### Elastic constant C12, mean nearest-neighbour distance and Young's modulus of crystals of two elements

Listed here are 8 crystals of two elements together with their elastic constant C12, mean nearest-neighbour distance and Young's modulus, each obtained from an r2SCAN+D3(BJ) calculation in GPAW.

```
crystal               C12 (GPa)  mean nearest-neighbour distance (Å)  Young's modulus (GPa)
PBr3 (P6_3)                   4                               2.2463                   10.1
HgI2 (P4_2/nmc)               4                               2.8360                   14.8
HgBr (I4/mmm)                20                               2.5984                   20.0
TiTe2 (CdI2 type)            20                               2.7580                   55.8
Li3Bi (Fm-3m)                25                               2.8727                   61.5
Mg2Pb (antifluorite)         26                               2.9354                   79.7
SnSe2 (R-3m)                 27                               2.7079                   46.1
HgTe (rock salt)             39                               3.0280                   54.6
```

At 3.0280 Å, the mean nearest-neighbour distance of HgTe is the largest listed, whereas that of PBr3, at 2.2463 Å, is the smallest. The mean nearest-neighbour distance and the Young's modulus move largely in step, and a higher Young's modulus is found mostly among the crystals whose mean nearest-neighbour distance is larger. Compare HgI2 with SnSe2. The former has the larger mean nearest-neighbour distance, 2.8360 Å against 2.7079 Å, but its Young's modulus is lower, 14.8 GPa against 46.1 GPa.